Below are the work function and density of states near the Fermi level of 7 films with (10-10) faces, all calculated in SIESTA at the vdW-DF2 level. Each structure was first relaxed with PBEsol.

```
crystal             crystal structure                     film  work function (eV)  DOS within 0.2 eV of the Fermi level (states/eV per atom)
Zn3Ga3Au2Hg(10-10)                  –  12 Å, Hg at the surface                4.14                                                        0.3
Zn3Ga3CuAu2(10-10)                  –  12 Å, Cu at the surface                4.36                                                        0.4
Zn3Ga3AgAu2(10-10)                  –  12 Å, Ag at the surface                4.39                                                        0.3
ZnGaAu(10-10)                       –  12 Å, Au at the surface                4.51                                                        0.4
MnSb(10-10)                 NiAs type                   13.8 Å                4.63                                                        0.6
CoRh(10-10)                 NiAs type                    9.0 Å                4.93                                                        1.4
NiPd(10-10)                      R-3m                    4.6 Å                5.07                                                        1.5
```

Mean density of states near the Fermi level: 0.3 states/eV per atom for the 4 crystals that contain zinc, 1.2 states/eV per atom for the rest. Crystals with a larger work function mostly have a higher density of states near the Fermi level as well. Compare Zn3Ga3AgAu2(10-10) and Zn3Ga3CuAu2(10-10): the work function is 4.39 eV against 4.36 eV, so larger for Zn3Ga3AgAu2(10-10), but the density of states near the Fermi level of Zn3Ga3AgAu2(10-10), 0.3 states/eV per atom, is lower than the 0.4 states/eV per atom of Zn3Ga3CuAu2(10-10).